Below are 11 crystals of three elements with their formation energy and minimum direct gap, as calculated in Quantum ESPRESSO with PBEsol. The mean atomic mass in the table comes straight from the formula, not from the calculations.

| crystal | mean atomic mass (u) | formation energy (eV/atom) | minimum direct gap (eV) |
|---|---|---|---|
| HfSiO4 (I4_1md) | 45.1 | -3.0443 | 3.3 |
| Ba5Se4S (Immm) | 103.5 | -2.0699 | 1.9 |
| K2MgCl4 (I4/mmm) | 34.9 | -1.9823 | 5.1 |
| GaAlN2 (Pna2_1) | 31.2 | -1.0704 | 3.0 |
| MgZn5Se6 (P3m1) | 68.8 | -0.7454 | 1.3 |
| KHgS (C2/m) | 90.6 | -0.6876 | 1.1 |
| NbGaPt (half-Heusler) | 119.2 | -0.6044 | 0.5 |
| Cd5Te3Se2 (R3m) | 110.3 | -0.4268 | 0.2 |
| Cd5Te4Se (R3m) | 115.1 | -0.3944 | 0.3 |
| InAg7O4 (P2/m) | 77.8 | -0.1211 | 0.9 |
| CuAgS (Pnma) | 67.8 | -0.1153 | 0.6 |

On the whole, the formation energy and the minimum direct gap move in opposite directions: a higher formation energy tends to come with a smaller minimum direct gap. CuAgS and Cd5Te3Se2 go the other way. Although the formation energy of CuAgS (-0.1153 eV/atom) is higher than that of Cd5Te3Se2 (-0.4268 eV/atom), the minimum direct gap of CuAgS (0.6 eV) is larger than that of Cd5Te3Se2 (0.2 eV). K2MgCl4 comes out with the largest minimum direct gap, at 5.1 eV, while Cd5Te3Se2 has the smallest minimum direct gap, at 0.2 eV.